Calculated values of the mean nearest-neighbour distance and surface energy are presented for 7 films that contain ruthenium. The calculations were carried out with UPET 0.3.1 at the PET-OMat-S level.

\begin{tabular}{lrrrr}
\hline
crystal & crystal structure & film & mean nearest-neighbour distance (Å) & surface energy (J/m²) \\
\hline
Ir2RuSi6(100) & I4/mmm & 7.9 Å & 2.41 & 1.271 \\
Fe2Ni3Ru(110) & P4/mmm & 5.3 Å & 2.48 & 2.454 \\
RuSi(110) & CsCl type & 8.3 Å & 2.49 & 1.562 \\
CoRu3(100) & Imm2 & 5.3 Å & 2.49 & 2.946 \\
Al2GaPtRu2(100) & Cmmm & 4.2 Å & 2.59 & 1.875 \\
GaRu2Bi(001) & P2\_1 & 10.1 Å & 2.60 & 0.669 \\
Hf2NiRu(110) & P4/mmm & 9.1 Å & 2.63 & 1.651 \\
\hline
\end{tabular}

Values of the mean nearest-neighbour distance range from 2.41 Å for Ir2RuSi6(100) to 2.63 Å for Hf2NiRu(110). Within this set, the surface energy shows no evident dependence on the mean nearest-neighbour distance.